**Computed formation energy, elastic constant C13, Debye temperature and longitudinal speed of sound for a set of crystals that contain germanium**

Using the unnamed code with PBEsol, I calculated the formation energy, elastic constant C13, Debye temperature and longitudinal speed of sound of 9 crystals that contain germanium, and these are the values.

| crystal | formation energy (eV/atom) | C13 (GPa) | elastic Debye temperature (K) | longitudinal speed of sound (km/s) |
|---|---|---|---|---|
| ZrCoGe2 (P4/nmm) | -0.6304 | 101.5 | 439 | 5.7 |
| TaRuGe (P-6m2) | -0.3905 | 106.8 | 364 | 5.3 |
| Ge2SnS3 (P-3m1) | -0.3356 | 49.8 | 366 | 5.1 |
| MnPtGe (P6_3/mmc) | -0.2711 | 86.5 | 244 | 4.1 |
| Zn2SiGeAs4 (I-4) | -0.1502 | 53.0 | 342 | 5.0 |
| CuGeAsSe (R3m) | -0.1333 | 43.3 | 269 | 4.4 |
| Ge4Te3Se (R3m) | -0.1229 | 28.1 | 254 | 3.7 |
| WGe2 (P6_222) | 0.0548 | 135.0 | 396 | 5.2 |
| GePb2C (P-4m2) | 1.0269 | 49.5 | 144 | 3.0 |

Of all entries, WGe2 shows the highest elastic constant C13, at 135.0 GPa, while the lowest elastic constant C13 belongs to Ge4Te3Se, at 28.1 GPa. The elastic constant C13 and the longitudinal speed of sound tend to go together: a higher elastic constant C13 mostly comes with a higher longitudinal speed of sound. This does not hold for MnPtGe and Ge2SnS3. With 86.5 GPa against 49.8 GPa, MnPtGe has the higher elastic constant C13, yet its longitudinal speed of sound is lower: 4.1 km/s against 5.1 km/s. Ge2SnS3 and GePb2C are almost equal in elastic constant C13, at 49.8 GPa and 49.5 GPa. Their longitudinal speeds of sound, 5.1 km/s and 3.0 km/s, are clearly apart.